Crystals of space group P1 and their calculated band gaps

For 16 crystals of space group P1, the band gaps listed in the table are results of calculations carried out with GPAW 26.7.0 at the PBEsol level. The crystal structures used here had previously been relaxed with r2SCAN. The mean atomic mass requires no calculation, since it is fixed by the formula of each crystal.

| crystal | band gap (eV) | mean atomic mass (u) |
|---|---|---|
| Mg3Ti2ZnSi2O12 | 3.4 | 24.1 |
| ScInSiGeO7 | 3.2 | 33.9 |
| ScGa11Ge6O30 | 2.7 | 36.0 |
| Na4Mg2SeS3 | 2.5 | 31.6 |
| Mg3ZnSi2Sn2O12 | 2.2 | 31.2 |
| Si2Sn2Se7S | 1.6 | 73.2 |
| Al2Ga4AsP5 | 1.5 | 46.9 |
| MgAg2HgAs2S6 | 1.4 | 65.2 |
| NaAg3Ge2S6 | 0.9 | 57.0 |
| Hf2Sn2TeSe4S3 | 0.7 | 94.5 |
| HfSnTeSe2S | 0.6 | 102.5 |
| PbBiSbS3O3 | 0.6 | 75.8 |
| Hf2Sn2Te3Se4S | 0.5 | 110.4 |
| Zr3WO8 | 0.0 | 48.8 |
| SiGe2Pb | 0.0 | 95.1 |
| TaNb2W3 | 0.0 | 153.0 |

In most of these crystals a higher mean atomic mass is matched by a smaller band gap, although this holds as a tendency rather than a rule. One departure from the trend concerns Hf2Sn2TeSe4S3 and Zr3WO8. Although the mean atomic mass of Hf2Sn2TeSe4S3 is higher, at 94.5 u compared with 48.8 u, its band gap is larger, 0.7 eV against 0.0 eV. A mean band gap of 2.4 eV is found for the 4 crystals that contain magnesium, whereas the others reach an average of 1.0 eV. These calculations leave open whether each of the crystals can be made, and several of them have so far existed only on paper.